# Debye temperature, formation energy and refractive index of crystals that contain bromine

Below are Debye temperature, formation energy and refractive index for 6 crystals that contain bromine. All numbers come from PBE calculations run in VASP.

| crystal | elastic Debye temperature (K) | formation energy (eV/atom) | long-wavelength refractive index |
|---|---|---|---|
| NaLi3Br4 (Pm-3m) | 244.23 | -1.599 | 1.79 |
| Cs2BrCl (P4/mmm) | 127.84 | -1.890 | 1.68 |
| CsRbK2I2Br2 (I-4m2) | 119.23 | -1.697 | 1.61 |
| Cs4IBr3 (Im-3m) | 114.22 | -1.776 | 1.73 |
| Cs2IBr (P4/mmm) | 106.93 | -1.729 | 1.75 |
| CsRbTeBr6 (F-43m) | 103.60 | -1.175 | 1.92 |

Between Cs2BrCl (-1.890 eV/atom) and CsRbTeBr6 (-1.175 eV/atom) lies the whole spread of formation energy in this table. The formation energy mostly follows the refractive index: the higher the one, the higher the other, with some exceptions. Compare Cs4IBr3 with CsRbK2I2Br2. The refractive index of Cs4IBr3 is 1.73, that of CsRbK2I2Br2 1.61, and yet the formation energy of Cs4IBr3 (-1.776 eV/atom) is lower than that of CsRbK2I2Br2 (-1.697 eV/atom).